# Calculated formation energy and maximum atomic spin moment for crystals that contain barium

Below are formation energy and maximum atomic spin moment of 14 crystals that contain barium. All values come from PBEsol calculations in SIESTA.

<table>
<tr><th>crystal</th><th>structure</th><th>formation energy (eV/atom)</th><th>max. spin moment of an atom (μB)</th></tr>
<tr><td>Ba2SrRuSe6</td><td>R-3</td><td>-1.1470</td><td>0.96</td></tr>
<tr><td>BaYCrCuO5</td><td>P4mm</td><td>-2.4711</td><td>2.40</td></tr>
<tr><td>Ba3RuSn2O9</td><td>P-3m1</td><td>-2.2589</td><td>1.30</td></tr>
<tr><td>Ba2ZnReO6</td><td>Fm-3m</td><td>-2.4089</td><td>0.51</td></tr>
<tr><td>Ba2MnCu2Se2O2</td><td>I4/mmm</td><td>-1.5268</td><td>3.97</td></tr>
<tr><td>BaVS3</td><td>P6_3/mmc</td><td>-1.6659</td><td>0.76</td></tr>
<tr><td>Ba2VSbO6</td><td>Fm-3m</td><td>-2.4335</td><td>1.73</td></tr>
<tr><td>Ba2RuPbO6</td><td>P4/mmm</td><td>-1.8574</td><td>1.82</td></tr>
<tr><td>Ba3FeN3</td><td>P6_3/m</td><td>-0.9349</td><td>1.48</td></tr>
<tr><td>Ba2NiWO6</td><td>Fm-3m</td><td>-2.5229</td><td>1.59</td></tr>
<tr><td>Ba2ZrRuO6</td><td>Fm-3m</td><td>-2.7860</td><td>1.31</td></tr>
<tr><td>Ba2TaFeO6</td><td>P4/mmm</td><td>-2.8202</td><td>3.50</td></tr>
<tr><td>Ba2CoCu2SeSO2</td><td>Cmmm</td><td>-1.3991</td><td>1.97</td></tr>
<tr><td>Ba4Co2Cu4Se3SO4</td><td>Amm2</td><td>-1.3766</td><td>1.98</td></tr>
</table>

The largest maximum atomic spin moment is found for Ba2MnCu2Se2O2 and the smallest maximum atomic spin moment for Ba2ZnReO6, at 3.97 μB and 0.51 μB. No clear link between the formation energy and the maximum atomic spin moment appears here.